Crystals of four elements: calculated band gap and effective electron mass

The band gap and effective electron mass given below for 11 crystals of four elements were obtained from optB88-vdW calculations performed with VASP. Structural relaxation had been carried out with PBEsol before the present calculations. We note that the mean atomic mass follows from the composition and was not computed.

```
crystal,band gap (eV),electron mass (mₑ),mean atomic mass (u)
CsRbZrF6 (P3m1),7.08,3.572,47.07
Na4SiCS6 (C2),1.36,0.897,27.03
Hf2TiSnO8 (Immm),1.93,0.771,54.30
CsRbSnF6 (P3m1),5.55,0.674,50.12
CsRbHfF6 (P3m1),7.42,0.586,56.76
Zr2HfSnO8 (P-1),2.70,0.562,50.64
ScGaCu2O4 (P-3m1),1.19,0.484,38.22
Na2TaNbO6 (P4/m),1.99,0.426,41.58
Cs2CuBiCl6 (Fm-3m),0.95,0.384,75.10
NaInPI (R3m),0.80,0.369,73.92
MgCu2SnS4 (I-4),0.38,0.104,49.79
```

Crystals with a larger effective electron mass generally also have a larger band gap, although the trend is not without exceptions. Na4SiCS6 and CsRbHfF6 depart from this trend: Na4SiCS6 has the larger effective electron mass (0.897 mₑ against 0.586 mₑ), yet its band gap is smaller (1.36 eV against 7.42 eV). The values of effective electron mass span the interval between 0.104 mₑ, for MgCu2SnS4, and 3.572 mₑ, for CsRbZrF6. Taking the 3 entries that contain fluorine separately, we obtain a mean effective electron mass of 1.611 mₑ, against 0.500 mₑ for the rest of the table.